Crystals that contain gallium: calculated minimum direct gaps

Using GPAW with PBE, I calculated the minimum direct gaps of 17 crystals that contain gallium, as listed below. The structures were not relaxed in these runs, as that had already been done with PBEsol. The mean atomic mass was not a result of the calculations but followed from the formula.

```
crystal       structure  minimum direct gap (eV)  mean atomic mass (u)
Al2GaInSb4           Pm                    0.281                    91
Ga3InTl2P6        P-4m2                    0.450                    77
Ga5SbAs2P2           Cm                    0.602                    68
Ga3In5S8             C2                    0.999                    65
LuGa2BiO6        P4/mmm                    2.455                    62
GaAlAs2          Pmc2_1                    1.092                    62
Al2GaAs3             Cc                    1.488                    58
Al4GaAs5            I-4                    1.655                    55
GaInN2             R-3m                    0.734                    53
MgGaInSnN4           Pm                    0.598                    48
ZnGa2S4           I-42m                    2.072                    48
Ga3InN4           P-4m2                    0.967                    48
YGaO3              C2/m                    3.089                    41
Sc2Al2GaInN6         C2                    2.070                    34
Sc2AlGaO6            Cm                    2.902                    28
GaPO4               I-4                    5.330                    27
Al7GaN8          P4/mmm                    3.301                    23
```

There was a general tendency for a higher mean atomic mass to go with a smaller minimum direct gap. This did not hold for LuGa2BiO6 compared with MgGaInSnN4. With a higher mean atomic mass of 62 u against 48 u, LuGa2BiO6 still had a larger minimum direct gap, 2.455 eV against 0.598 eV. For the 4 crystals that contain oxygen, the minimum direct gap averaged 3.444 eV, compared with 1.255 eV for the remaining ones.